Crystals of space group Fddd: Debye temperature, volume per atom and minimum optical phonon frequency

Here we give the Debye temperature, volume per atom and minimum optical phonon frequency of 6 crystals of space group Fddd. The values come from MACE-MPA-0 calculations in MACE.

```
crystal,elastic Debye temperature (K),volume per atom (Å³),min. optical phonon at Γ (cm⁻¹)
SrMn2O4,390.71,13.399,-71.45
Rb2Pd3Te4,106.18,31.964,15.76
In2Ru,245.25,18.646,46.37
HfSi2,429.14,16.130,100.13
NbGe2,483.35,16.398,107.82
Al2Ru,555.09,13.831,128.38
```

Al2Ru has the highest Debye temperature in the table, 555.09 K. Rb2Pd3Te4 has the lowest, 106.18 K. The minimum optical phonon frequency and the Debye temperature tend to rise together. A higher minimum optical phonon frequency usually comes with a higher Debye temperature. Among the departures from this tendency is Rb2Pd3Te4. Its minimum optical phonon frequency of 15.76 cm⁻¹ exceeds the -71.45 cm⁻¹ of SrMn2O4, whereas its Debye temperature (106.18 K) is lower than the 390.71 K found for SrMn2O4. Imaginary phonon frequencies are written here as negative numbers. If a structure has one, it is not stable in this form.